### Mean nearest-neighbour distance and density of crystals of space group P4/mmm

This table gives mean nearest-neighbour distance and density for 7 crystals of space group P4/mmm. Calculations done in UPET 0.3.1 at the PET-OMat-S level. The mean atomic mass column comes from the formula, not from the calculations.

```
crystal     mean atomic mass (u)  mean nearest-neighbour distance (Å)  density (g/cm³)
InCuAu2                   143.08                               2.8829             13.6
HgZnTe2                   130.29                               2.9906              8.0
Ce3HfO8                    60.57                               2.3086              7.8
Ba3ZrSn2O9                 58.98                               2.2688              6.6
Fe3Co2Ni                   57.35                               2.4569              8.3
Mg6AgAu                    56.33                               3.0052              4.7
KLaTi2O6                   36.97                               2.1159              5.0
```

Crystals with a higher mean atomic mass mostly have a higher density too. Not without exceptions. One case that does not fit: Ce3HfO8 against Fe3Co2Ni. The mean atomic mass of Ce3HfO8 is higher (60.57 u against 57.35 u). Its density is lower (7.8 g/cm³ against 8.3 g/cm³). The atoms of Ce3HfO8 are heavier than those of Fe3Co2Ni, yet Ce3HfO8 is less dense. They take up more room: 12.87 Å³ per atom against 11.46 Å³. Density is mean atomic mass over volume per atom, so this explains it. Density runs from 4.7 g/cm³ for Mg6AgAu up to 13.6 g/cm³ for InCuAu2.